The table lists the density of states near the Fermi level and work function of 16 films with (11-20) faces. All values were calculated with LDA in GPAW 26.7.0. The structures used here come from an earlier relaxation with PBEsol.

```
crystal           crystal structure                     film  DOS within 0.2 eV of the Fermi level (states/eV per atom)  work function (eV)
MgAl2Si2(11-20)               P-3m1                    8.1 Å                                                      0.132               4.435
BaSi2(11-20)                 P6/mmm                   16.4 Å                                                      0.429               3.295
WMoN(11-20)                     R3m                    7.2 Å                                                      0.802               4.562
Al6Ag(11-20)                    R-3                    7.5 Å                                                      0.366               4.314
TiNbC2(11-20)                  R-3m                    9.3 Å                                                      0.360               4.223
TiVCN(11-20)                    R3m                    8.8 Å                                                      0.422               4.135
Hf3Rh2Sn5(11-20)                  –   8 Å, Rh at the surface                                                      0.597               4.518
In2AsP(11-20)                  R-3m                    3.9 Å                                                      0.322               4.812
VSiC2(11-20)                    R3m                    9.2 Å                                                      0.463               4.774
CaSi2(11-20)              CdI2 type                   11.6 Å                                                      0.260               4.123
Si2GeC(11-20)                  P3m1                    3.4 Å                                                      0.103               4.696
Lu2ScB6(11-20)                    –  10 Å, Sc at the surface                                                      0.464               3.947
ZrBeB(11-20)                      –   8 Å, Be at the surface                                                      0.493               3.993
ScB2(11-20)                       –  11 Å, Sc at the surface                                                      0.385               3.933
Si13Ge2C5(11-20)                  –   8 Å, Ge at the surface                                                      0.276               4.633
TaN(11-20)                  WC type                    4.4 Å                                                      0.961               4.410
```

In the table, the density of states near the Fermi level ranges from 0.103 states/eV per atom for Si2GeC(11-20) to 0.961 states/eV per atom for TaN(11-20). So TaN(11-20) has the highest density of states near the Fermi level and Si2GeC(11-20) the lowest density of states near the Fermi level. There is no clear trend between work function and density of states near the Fermi level in this set of crystals. A similar work function does not mean a similar density of states near the Fermi level. MgAl2Si2(11-20) and TaN(11-20) have 4.435 eV and 4.410 eV for work function. For density of states near the Fermi level they have 0.132 states/eV per atom and 0.961 states/eV per atom.